Overview of the calculated change in volume per atom and distance to the site's neighbours of point defects in crystals that contain zirconium

For 7 point defects in crystals that contain zirconium, the change in volume per atom and distance to the site's neighbours were calculated with PET-OMat-S. The calculations were performed with UPET 0.3.1, and the results are collected in the table.

```
crystal	crystal structure	defect	change in volume (%)	mean distance to neighbours (Å)
ScZr	P3m1	20% W	-4.52	3.1023
Zr2TiPtSi4	Pm	25% Nb	-1.51	3.0399
ZrTe	WC type	12.5% Ti	-1.30	2.8690
ZrSe2	P2_1/c	25% Nb	-0.88	2.7050
ZrV2	I4_1/amd	Hf-doped, −1.2% biaxial strain in the (001) plane, cell of 24 atoms	-0.22	3.0617
ZrN	I4/mmm	6.25% C, −0.75% biaxial strain in the (001) plane	0.24	2.2721
ZrO2	P2_1/c	6.25% N	0.29	2.2182
```

Of the crystals listed, ScZr with 20% W has the largest distance to the site's neighbours (3.1023 Å) and ZrO2 with 6.25% N the smallest distance to the site's neighbours (2.2182 Å). The changes in volume per atom and distances to the site's neighbours in the table are broadly anticorrelated: crystals with a larger change in volume per atom mostly show a smaller distance to the site's neighbours. This trend is not followed by Hf-doped ZrV2 and ZrTe with 12.5% Ti. For Hf-doped ZrV2, the change in volume per atom is -0.22 % and the distance to the site's neighbours is 3.0617 Å, while for ZrTe with 12.5% Ti they are -1.30 % and 2.8690 Å. Thus the change in volume per atom of Hf-doped ZrV2 is larger, but its distance to the site's neighbours is larger.